# Band gap, electron affinity and ionisation energy for films with (11-20) faces

For 15 films with (11-20) faces, the band gap, electron affinity and ionisation energy below were calculated with r2SCAN using the unnamed code.

| crystal | crystal structure | film | band gap (eV) | electron affinity (eV) | ionisation energy (eV) |
|---|---|---|---|---|---|
| ZnMoN2(11-20) | P6_3/mmc | 4.3 Å | 0.273 | 4.1 | 4.357 |
| ScInCdO4(11-20) | R3m | 5.1 Å | 1.805 | 3.7 | 5.530 |
| ZnCdO2(11-20) | P3m1 | 13.5 Å | 0.864 | 4.8 | 5.689 |
| Si3Sn(11-20) | P3m1 | 10.0 Å, H-capped | 1.359 | 3.3 | 4.684 |
| SiGe(11-20) | P-6m2 | 11.7 Å, H-capped | 1.270 | 3.3 | 4.604 |
| SrBi2O6(11-20) | P-31m | 8.4 Å | 1.248 | 6.0 | 7.223 |
| GaIn2As3(11-20) | P3m1 | 4.3 Å | 1.871 | 3.5 | 5.398 |
| BaSr2MgO4(11-20) | – | 8 Å, Mg at the surface | 2.138 | 1.8 | 3.903 |
| GeSnSeS(11-20) | R3m | 4.0 Å | 1.375 | 3.7 | 5.041 |
| ZnCdSe2(11-20) | R3m | 6.2 Å | 2.090 | 3.8 | 5.912 |
| Si3Ge(11-20) | R3m | 3.9 Å, H-capped | 2.390 | 2.8 | 5.201 |
| Y2ScGaN4(11-20) | R3m | 8.2 Å | 1.056 | 2.1 | 3.193 |
| Sc2SeC(11-20) | R3m | 5.7 Å | 1.013 | 2.7 | 3.694 |
| Hg2Pb3Te5(11-20) | – | 11 Å, Hg at the surface | 0.634 | 4.4 | 5.015 |
| K2ZnCdBi2(11-20) | P-6m2 | 4.8 Å | 1.271 | 2.4 | 3.679 |

Of these crystals, SrBi2O6(11-20) has the largest electron affinity, at 6.0 eV, and BaSr2MgO4(11-20) the smallest electron affinity, at 1.8 eV. The ionisation energy mostly follows the electron affinity, being higher in crystals whose electron affinity is larger. Against this, ZnMoN2(11-20) has a larger electron affinity than Si3Ge(11-20) (4.1 eV against 2.8 eV) but a lower ionisation energy (4.357 eV against 5.201 eV).